# Crystals of space group Cm that contain phosphorus: density, band gap and volume per atom

The density, band gap and volume per atom given here for 8 crystals of space group Cm that contain phosphorus come from PBE calculations in VASP 6.6.1.

| crystal | density (g/cm³) | band gap (eV) | volume per atom (Å³) |
|---|---|---|---|
| Al2Ga3BP6 | 3.336 | 1.222 | 19.07 |
| Al8As7P | 3.452 | 1.478 | 23.19 |
| AlGa3B2P6 | 3.513 | 0.891 | 17.47 |
| In4B3P7 | 4.419 | 0.162 | 19.02 |
| Ga3As2P | 4.751 | 0.574 | 22.72 |
| GaInAsP | 4.818 | 0.163 | 25.03 |
| AlIn4As4P | 4.886 | 0.000 | 27.77 |
| AlGa3Bi3P | 6.213 | 0.000 | 29.87 |

Mean band gap: 0.108 eV for the 3 crystals that contain indium, 0.833 eV for the rest. As a rule, the band gap is smaller where the density is higher. The tendency fails for Al8As7P compared with Al2Ga3BP6: density 3.452 g/cm³ against 3.336 g/cm³, yet band gap 1.478 eV against 1.222 eV, so its band gap is larger despite its higher density. Whether each of these crystals can be made is not settled by such calculations, and some are known only on paper.